# Fermi velocities of crystals that contain indium

The table below lists the Fermi velocities of 12 crystals that contain indium, calculated with SCAN in VASP. The atomic positions and cell shapes had already been relaxed with PBE, not with the method used for these calculations. Keep in mind that the mean atomic mass is taken from the formula and is not an output of the calculations.

| crystal | structure | mean atomic mass (u) | mean Fermi velocity (×10⁵ m/s) |
|---|---|---|---|
| InCuO2 | P4mm | 52.59 | 5.08 |
| InBSbAs | Pmm2 | 80.58 | 6.61 |
| InBSbP | Pmm2 | 69.59 | 7.12 |
| In2TeC | R-3m | 92.31 | 8.36 |
| InAuPdPt | Pmm2 | 153.32 | 8.72 |
| InSb | NiAs type | 118.29 | 8.91 |
| In2Ag | R3m | 112.50 | 9.93 |
| In2SbAs | P-4m2 | 106.58 | 9.96 |
| InSb | Immm | 118.29 | 12.23 |
| InSb | I-4m2 | 118.29 | 12.53 |
| InAg | CsCl type | 111.34 | 12.68 |
| InAg2Au | Heusler | 131.88 | 13.34 |

- The highest Fermi velocity in the table, 13.34 ×10⁵ m/s, is found for InAg2Au. At the other end, InCuO2 has the lowest Fermi velocity, 5.08 ×10⁵ m/s.
- There is a general trend for the mean atomic mass and the Fermi velocity to rise together, although it does not hold for every crystal.
- InAuPdPt goes against the trend when set beside InAg. Its mean atomic mass is higher, 153.32 u against 111.34 u, while its Fermi velocity is lower, 8.72 ×10⁵ m/s against 12.68 ×10⁵ m/s.